**Formation energy and lattice parameter a of crystals of space group C222 that contain arsenic**

We calculated the formation energy and lattice parameter a of 6 crystals of space group C222 that contain arsenic with SevenNet-l3i5, using SevenNet 0.13.0, and list them in the table. Unlike the other columns, the mean atomic mass is not calculated but taken from the chemical formula. These results say nothing about whether every crystal listed can be synthesised, and some are known only as computed structures.

```
crystal      formation energy (eV/atom)  mean atomic mass (u)  a (Å)
Sr2Ni3CuAs4                       -0.64                 71.46  5.879
Sr2NiCu3As4                       -0.55                 72.43  5.945
Al3SbAs2                          -0.36                 58.76  5.921
Al5InSb2As4                       -0.33                 66.08  5.979
AlIn5Sb2As4                       -0.23                 95.36  6.233
In3Sb2As                          -0.15                110.48  6.478
```

The formation energy and the lattice parameter a largely go together: a higher formation energy usually comes with a larger lattice parameter a. Not every pair fits, however. Compared with Sr2NiCu3As4, Al3SbAs2 has the higher formation energy, -0.36 eV/atom against -0.55 eV/atom, and still its lattice parameter a of 5.921 Å is smaller than the 5.945 Å of Sr2NiCu3As4.